### The minimum direct gap and formation energy of crystals that contain oxygen from calculation

Calculations with VASP 6.6.1 at the PBEsol level supply the minimum direct gap and formation energy of the 7 crystals that contain oxygen assembled in the table.

<table>
<tr><th>crystal</th><th>structure</th><th>minimum direct gap (eV)</th><th>formation energy (eV/atom)</th></tr>
<tr><td>PaBa2LaO6</td><td>Fm-3m</td><td>3.419</td><td>-3.318</td></tr>
<tr><td>Li2HfO3</td><td>C2/c</td><td>4.385</td><td>-2.913</td></tr>
<tr><td>HfPbO3</td><td>Amm2</td><td>2.792</td><td>-2.658</td></tr>
<tr><td>ZrGe3O8</td><td>Cmmm</td><td>1.845</td><td>-1.698</td></tr>
<tr><td>K2MgO2</td><td>Immm</td><td>1.137</td><td>-1.594</td></tr>
<tr><td>NaLuCo4O8</td><td>F-43m</td><td>0.831</td><td>-1.587</td></tr>
<tr><td>KAuRe2O8</td><td>I-4</td><td>1.312</td><td>-1.368</td></tr>
</table>

At one end of the range of minimum direct gaps stands Li2HfO3 with 4.385 eV, at the other NaLuCo4O8 with 0.831 eV. On the whole, the formation energy and the minimum direct gap move in opposite directions: where the formation energy is higher, the minimum direct gap is usually smaller. A counterexample is provided by Li2HfO3, whose formation energy is higher than that of PaBa2LaO6 (-2.913 eV/atom against -3.318 eV/atom) while its minimum direct gap is larger (4.385 eV against 3.419 eV).